Band gap, ionisation energy and surface energy of 18 films that contain sulfur, from PBEsol calculations in the unnamed code.

```
crystal            crystal structure    film  band gap (eV)  ionisation energy (eV)  surface energy (J/m²)
ZrS2(001)                     P2_1/c  12.4 Å            1.0                    5.44                    0.9
BaSrZn2S2O2(010)                Amm2   5.8 Å            2.0                    4.81                    0.8
Mg2SnS3(10-10)                 P-3m1  16.4 Å            0.8                    3.94                    0.8
Mg2ZnSe2S(100)                Cmc2_1   6.2 Å            2.6                    5.84                    0.5
PbS(110)                   rock salt  18.8 Å            0.0                    4.26                    0.5
Ag3AsS4(100)                  Pmn2_1   3.9 Å            1.4                    5.51                    0.4
CdS(110)                 zinc blende  18.5 Å            1.3                    5.98                    0.4
MgCd5SeS5(10-10)                P31m   6.2 Å            2.2                    6.11                    0.4
Ag2S3(100)                      Fdd2   6.0 Å            0.8                    5.57                    0.4
Pb5Te2Se2S(11-20)                R3m   8.8 Å            1.0                    4.77                    0.3
MgCdHg3S5(100)                  Imm2   8.3 Å            1.1                    5.78                    0.3
Mg2TeS(11-20)                   P3m1   4.3 Å            2.6                    5.78                    0.3
ZnCdSeS(11-20)                   R3m  10.0 Å            1.6                    5.71                    0.3
Pb3Se2S(010)                    Immm   9.1 Å            0.7                    4.45                    0.3
Cd3Hg2SeS4(100)                I-4m2   4.2 Å            1.4                    5.51                    0.3
GeSn4Te2S3(010)                  R3m   8.3 Å            0.8                    4.62                    0.2
Pb2SeS(110)                     P4mm  12.3 Å            1.0                    4.43                    0.2
Cd4As2S(11-20)                  P3m1   8.9 Å            0.9                    5.14                    0.2
```

Mostly, a crystal with a larger band gap also has a higher ionisation energy. BaSrZn2S2O2(010) and Ag2S3(100) go against this. BaSrZn2S2O2(010) has the larger band gap (2.0 eV against 0.8 eV) but a lower ionisation energy (4.81 eV against 5.57 eV). The same holds for ZnCdSeS(11-20) against CdS(110), where the band gap is larger for ZnCdSeS(11-20) (1.6 eV against 1.3 eV) while the ionisation energy is lower (5.71 eV against 5.98 eV). For the 3 crystals that contain zinc, the mean band gap is 2.1 eV, compared with 1.1 eV for the rest.